# Crystals of two elements and their calculated volume per atom and formation energy

The volume per atom and formation energy of 9 crystals of two elements were calculated with PET-MAD-S 1.6, using UPET, and are collected in the table. The mean atomic mass requires no calculation, since it is fixed by the chemical formula.

```
crystal  structure  volume per atom (Å³)  formation energy (eV/atom)  mean atomic mass (u)
Si2Pb         P3m1                  26.7                       0.353                  87.8
Zr7Nb2       P-6m2                  22.0                       0.071                  91.6
Hf6C5         C2/m                  13.6                      -1.081                 102.8
NbMo5       P4/mmm                  16.1                      -0.041                  95.4
TaAl          R-3m                  17.0                      -0.146                 104.0
PbC      NiAs type                  16.9                       1.901                 109.6
VMo3          Immm                  15.1                      -0.113                  84.7
TaNb5         P2/m                  18.2                      -0.003                 107.6
TiAl2         Pmmn                  16.3                      -0.199                  33.9
```

The volume per atom ranges from 13.6 Å³ for Hf6C5 to 26.7 Å³ for Si2Pb. In most cases, the volume per atom is larger where the formation energy is higher. Comparing NbMo5 with TaAl gives a counterexample. The formation energy of NbMo5 (-0.041 eV/atom) exceeds that of TaAl (-0.146 eV/atom), while the volume per atom of NbMo5 (16.1 Å³) is smaller than that of TaAl (17.0 Å³).